For this comparison I took 13 point defects in crystals that contain silicon and calculated their maximum gap near the Fermi level and defect formation energy with PBE, using ABINIT 10.8.3.

```
crystal     crystal structure                                                                   defect  max. gap near the Fermi level (eV)  defect formation energy (eV)
SiC                    P6_3mc                                C vacancy (site 1 of 2), cell of 31 atoms                                0.85                           3.6
Si2GeSn3N8                 Pm                        Ge-on-Si antisite (site 2 of 2), cell of 28 atoms                                1.11                           2.1
SiGeN2O                    Cm                               O vacancy (next to 2 Si), cell of 29 atoms                                3.37                           5.5
Si3Ge3N8                 Imm2                                N vacancy (site 3 of 4), cell of 27 atoms                                0.75                           4.0
Zr2SiGeO8                 I-4                        Si-on-Zr antisite (site 1 of 2), cell of 24 atoms                                2.75                           6.5
SiGe5N8                    Pm                                         O interstitial, cell of 29 atoms                                2.24                           1.3
Si3Ge2SnN8                 Pm                        Sn-on-Si antisite (site 3 of 3), cell of 28 atoms                                2.20                           3.2
Si2TeS3                    C2                                       S-on-Te antisite, cell of 36 atoms                                2.24                          -0.9
ZrHfSi2O8                 I-4                        Hf-on-Si antisite (site 2 of 2), cell of 24 atoms                                4.39                          -1.2
Si7Sn                   P-43m                                      Si-on-Sn antisite, cell of 32 atoms                                0.37                          -0.7
Si3N4                   Fd-3m                                         N interstitial, cell of 29 atoms                                0.50                           7.9
SiO2                 P4_2/mnm                                              O vacancy, cell of 23 atoms                                3.43                           2.3
Si                   I4_1/amd  H interstitial, +1% biaxial strain in the (001) plane, cell of 33 atoms                                0.30                           1.5
```

There is no obvious pattern connecting the maximum gap near the Fermi level with the defect formation energy in this set. Each defect is neutral, and its energy is given for atoms exchanged with the pure elements.